Using GPAW 26.7.0 at the GLLB-SC level, we calculated the band gaps of 18 crystals of space group R-3m. The results are tabulated below. Before these calculations, all structures had been relaxed with PBE. The calculations do not produce the mean atomic mass, which is determined by the formula of each crystal.

```
crystal   band gap (eV)  mean atomic mass (u)
RbNaF2           11.480                 36.61
CsNaCl2           8.951                 56.70
RbYS2             4.605                 59.62
B6P               3.575                 13.69
K4BeP2            3.501                 32.48
NaInS2            3.441                 50.48
Ca2TeSe           3.240                 71.68
YTlS2             2.833                 89.35
Rb2Sn2O3          2.666                 65.19
SrSnSe2           2.065                 91.07
Ti2O3             2.047                 28.75
Ag2BrCl           2.042                 82.77
AgBiS2            1.405                 95.24
TlBiS2            1.307                119.37
InP               1.103                 72.90
Hf3PtS8           1.033                 82.25
TlBiSe2           0.851                142.83
Ge2TeSe           0.629                 87.96
```

RbNaF2 tops the table for band gap with 11.480 eV, while Ge2TeSe comes last with 0.629 eV. The band gap and the mean atomic mass broadly move in opposite directions: crystals with a larger band gap mostly show a lower mean atomic mass. For RbYS2 and Ti2O3 the pattern is reversed: RbYS2 has the larger band gap (4.605 eV vs 2.047 eV) but the higher mean atomic mass (59.62 u vs 28.75 u). Averaged over the 3 crystals that contain sodium, the band gap is 7.957 eV. The remaining crystals average 2.193 eV.